## Computed maximum gap near the Fermi level and substitution energy for point defects in crystals that contain arsenic

The table lists the maximum gap near the Fermi level and substitution energy of 10 point defects in crystals that contain arsenic, calculated with PBEsol in VASP.

<table>
<tr><th>crystal</th><th>crystal structure</th><th>defect</th><th>max. gap near the Fermi level (eV)</th><th>substitution energy (eV)</th></tr>
<tr><td>In2AsP</td><td>R3m</td><td>Mg-doped, cell of 28 atoms</td><td>0.22</td><td>0.128</td></tr>
<tr><td>AlGa5As6</td><td>P3m1</td><td>Zn-doped, cell of 48 atoms</td><td>0.38</td><td>0.677</td></tr>
<tr><td>Ga2AsP</td><td>P3m1</td><td>Cd-doped, cell of 36 atoms</td><td>0.41</td><td>1.167</td></tr>
<tr><td>Al2In3AsP4</td><td>Cm</td><td>Pb-doped, cell of 30 atoms</td><td>0.66</td><td>1.524</td></tr>
<tr><td>Rb2Ca2SbAs</td><td>P4mm</td><td>Sr-doped, +1.5% biaxial strain in the (001) plane, cell of 24 atoms</td><td>1.08</td><td>0.592</td></tr>
<tr><td>Al4GaAs5</td><td>R3m</td><td>S-doped, cell of 30 atoms</td><td>1.10</td><td>0.148</td></tr>
<tr><td>Al3AsP2</td><td>Imm2</td><td>Cd-doped, cell of 30 atoms</td><td>1.17</td><td>1.844</td></tr>
<tr><td>Al2Ga3As2P3</td><td>Cm</td><td>Sn-doped, cell of 30 atoms</td><td>1.32</td><td>1.900</td></tr>
<tr><td>Al5Ga2As7</td><td>C2</td><td>Mg-doped, cell of 28 atoms</td><td>1.34</td><td>0.524</td></tr>
<tr><td>AsI3</td><td>–</td><td>Zr-doped, sheet, cell of 32 atoms</td><td>2.00</td><td>-2.576</td></tr>
</table>

Sorting by the substitution energy did not bring the maximum gap near the Fermi level into any clear order here. The highest substitution energy in the table belonged to Sn-doped Al2Ga3As2P3 (1.900 eV), the lowest to Zr-doped AsI3 (-2.576 eV). The 5 crystals that contain phosphorus had a mean substitution energy of 1.313 eV. The others had a mean of -0.127 eV.

Each defect was neutral. Its energy was referenced to the pure elements, with which atoms were exchanged.